## Films with (010) faces: computed minimum direct gap and mean nearest-neighbour distance

The table lists 12 films with (010) faces. For each, it gives the minimum direct gap and mean nearest-neighbour distance. The values were calculated with r2SCAN in the unnamed plane-wave code.

| crystal | crystal structure | film | minimum direct gap (eV) | mean nearest-neighbour distance (Å) |
|---|---|---|---|---|
| SrSnS3(010) | Pnma | 7.7 Å | 1.65 | 2.51 |
| Sc2GeTe3Se(010) | Imm2 | 5.8 Å | 1.20 | 2.70 |
| AlIn4Sb5(010) | Cm | 6.9 Å | 0.70 | 2.77 |
| YS2(010) | C2/m | 6.4 Å | 1.95 | 2.48 |
| TiO2(010) | Pbca | 4.6 Å | 3.87 | 1.82 |
| InAgS2(010) | Pna2_1 | 12.3 Å | 1.45 | 2.46 |
| TaVO5(010) | P2_1/m | 3.7 Å | 2.29 | 1.75 |
| Mg2Zn4Te3S3(010) | Cm | 6.2 Å | 3.04 | 2.37 |
| Sc2TeS2(010) | Immm | 12.6 Å | 1.60 | 2.59 |
| ZrO2(010) | – | 10 Å, O at the surface | 3.83 | 2.07 |
| NbVO5(010) | Cm | 7.4 Å | 2.42 | 1.73 |
| Nb2O5(010) | Pmmn | 6.4 Å | 3.25 | 1.86 |

TiO2(010) had the largest minimum direct gap in the table, 3.87 eV. AlIn4Sb5(010) had the smallest, 0.70 eV. We saw a tendency in the table. Where the mean nearest-neighbour distance was larger, the minimum direct gap was mostly smaller. ZrO2(010) went against this. Its mean nearest-neighbour distance was larger than that of TaVO5(010) (2.07 Å against 1.75 Å). Yet its minimum direct gap was larger: 3.83 eV against 2.29 eV. Among the crystals that contain oxygen, 5 in all, the minimum direct gap averaged 3.13 eV. The remaining crystals averaged 1.66 eV.